# Results for crystals of three elements: Young's modulus, Grüneisen parameter and static permittivity

For 11 crystals of three elements, the Young's modulus, Grüneisen parameter and static permittivity were calculated with PBEsol, using VASP. The results are collected in the following table.

| crystal | Young's modulus (GPa) | Grüneisen parameter at 300 K | static relative permittivity |
|---|---|---|---|
| ZnGa2Se4 (I-4) | 65.5 | 0.656 | 11.0 |
| ScInN2 (R3m) | 124.1 | 0.708 | 12.6 |
| SiGe3C4 (P-43m) | 376.0 | 0.814 | 10.9 |
| MgSiS3 (R-3) | 114.9 | 1.232 | 14.2 |
| K2PdCl4 (P4/mmm) | 20.8 | 1.413 | 5.2 |
| ZrCoAs (half-Heusler) | 226.9 | 1.612 | 26.6 |
| LiYS2 (R-3m) | 81.2 | 1.649 | 17.5 |
| Cs3RbCl4 (Pm-3m) | 18.3 | 1.687 | 6.3 |
| KNa3O2 (Pn-3m) | 38.0 | 1.774 | 11.0 |
| BaSrCl4 (P4/mmm) | 35.9 | 1.799 | 7.8 |
| MgZn3O4 (Pm-3m) | 214.7 | 1.942 | 20.3 |

In most cases, a crystal with a higher Young's modulus than another also had a higher static permittivity. This did not hold for SiGe3C4 and LiYS2. The Young's modulus of SiGe3C4 was higher (376.0 GPa against 81.2 GPa), while its static permittivity was lower (10.9 against 17.5).

The mean static permittivity was 6.4 for the 3 crystals that contain chlorine and 15.5 for the others. Among the crystals of the table, ZrCoAs had the highest static permittivity, at 26.6, and K2PdCl4 the lowest, at 5.2.